For 16 sheets that contain molybdenum, the mean nearest-neighbour distance and layer spacing were calculated with PET-OMat-S+D3(BJ) using UPET. The results are tabulated below.

```
crystal                    form  mean nearest-neighbour distance (Å)  layer spacing (Å)
MoTeSe                 5 layers                               2.5954             6.6524
WMoSe4                 2 layers                               2.5311             6.4273
MoSe2      parallel, Se over Mo                               2.5272             6.3632
Mo2Se3S                2 layers                               2.4619             6.2759
W2MoSe3S3              2 layers                               2.4448             6.3535
Mo3TeSeS4              3 layers                               2.4439             6.3781
WMoSe2S2               2 layers                               2.4426             6.3085
W3MoSe2S6              2 layers                               2.4253             6.2201
WMoSeS3                2 layers                               2.4222             6.2297
Mo2SeS3                4 layers                               2.4180             6.1907
W3MoSeS7               2 layers                               2.4147             6.1946
Mo3SeS5                2 layers                               2.4105             6.1546
WMoS4                  2 layers                               2.4024             6.1430
WMo2S6                 2 layers                               2.4011             6.1258
MoS2         parallel, S over S                               2.3985             6.5828
CrMoSO5                2 layers                               1.7188             5.0835
```

Where the layer spacing was larger, the mean nearest-neighbour distance was usually larger too. Against this, MoS2 had a larger layer spacing than W3MoSe2S6 (6.5828 Å and 6.2201 Å), while its mean nearest-neighbour distance was smaller (2.3985 Å and 2.4253 Å). Of all entries, MoTeSe gave the largest mean nearest-neighbour distance (2.5954 Å) and CrMoSO5 the smallest (1.7188 Å).